**Aluminium interstitials: density of states near the Fermi level and maximum shift of a host atom**

We report here the density of states near the Fermi level and maximum shift of a host atom of 9 aluminium interstitials, as calculated at the r2SCAN level in VASP.

```
crystal	crystal structure	defect	DOS within 0.4 eV of the Fermi level (states/eV per atom)	max. shift of a host atom (Å)
Al2Au	antifluorite	Al interstitial, cell of 25 atoms	0.221	0.11
YAl3	P6_3/mmc	Al interstitial, cell of 25 atoms	0.268	0.87
Al3InC3	P-6m2	Al interstitial, cell of 29 atoms	0.124	0.24
Al	P6_3/mmc	Al interstitial, cell of 37 atoms	0.357	1.13
BaAl9Fe2	P6/mmm	Al interstitial, cell of 25 atoms	0.420	1.10
Al4CuRu	P4/mmm	Al interstitial, cell of 25 atoms	0.357	0.06
Al3Ga3PN5	P3m1	Al interstitial, cell of 37 atoms	0.081	1.07
Hf2Al3	Fdd2	Al interstitial, cell of 31 atoms	0.393	0.95
Al3In3As2N4	P3m1	Al interstitial, cell of 37 atoms	0.078	1.84
```

The highest density of states near the Fermi level in the table is that of the Al interstitial in BaAl9Fe2 (0.420 states/eV per atom), and the lowest is that of the Al interstitial in Al3In3As2N4 (0.078 states/eV per atom). For the crystals in the table, the density of states near the Fermi level and the maximum shift of a host atom appear to be unrelated.